For 7 crystals that contain sulfur, the table lists formation energy and volume per atom. These are calculated values, obtained with PBEsol in GPAW.

```
crystal      structure  formation energy (eV/atom)  volume per atom (Å³)
Cd4Te2SeS         P3m1                      -0.458                29.933
Cd6TeSe3S2        P3m1                      -0.538                27.747
Cd2Sn2Te3S        Pmmm                      -0.309                26.910
Cd6TeSeS4         P3m1                      -0.559                26.571
Ge2Sn2Se3S5         Cm                      -0.308                22.291
Cu3AsSe2S2       P-42m                      -0.173                19.551
Pb2SeSO6            Pm                      -1.199                15.024
```

There is no obvious link between the volume per atom and the formation energy here. Whether all of these crystals can be made is not something calculations like these can settle. Some of them exist only on paper.